The following table holds the density and basal-plane product of resistivity and mean free path of 6 crystals of space group R3m. Each value was obtained from a PBEsol calculation in the unnamed plane-wave code.

```
crystal  density (g/cm³)  basal-plane product of resistivity and mean free path (×10⁻¹⁶ Ω m²)
Ti2AlC             4.107                                                                13.16
TiNbC              6.337                                                                11.29
Nb2AlC             6.514                                                                 9.41
NbVBC              6.698                                                                11.11
TiNbCN             6.783                                                                 7.18
NbWC              12.292                                                                 7.98
```

On the whole, the crystals with the higher density are those with the smaller basal-plane product of resistivity and mean free path. Compare NbVBC with Nb2AlC. The density is 6.698 g/cm³ for NbVBC and 6.514 g/cm³ for Nb2AlC. The basal-plane product of resistivity and mean free path, however, is 11.11 ×10⁻¹⁶ Ω m² for NbVBC and 9.41 ×10⁻¹⁶ Ω m² for Nb2AlC, so it is larger for NbVBC. At 12.292 g/cm³, the density of NbWC is the highest in the table. At the other end stands Ti2AlC, with 4.107 g/cm³. The 3 crystals that contain titanium have a mean density of 5.742 g/cm³. The others average 8.501 g/cm³. With a density of 6.698 g/cm³, NbVBC is close to TiNbCN at 6.783 g/cm³. Its basal-plane product of resistivity and mean free path of 11.11 ×10⁻¹⁶ Ω m², however, lies well apart from the 7.18 ×10⁻¹⁶ Ω m² of TiNbCN.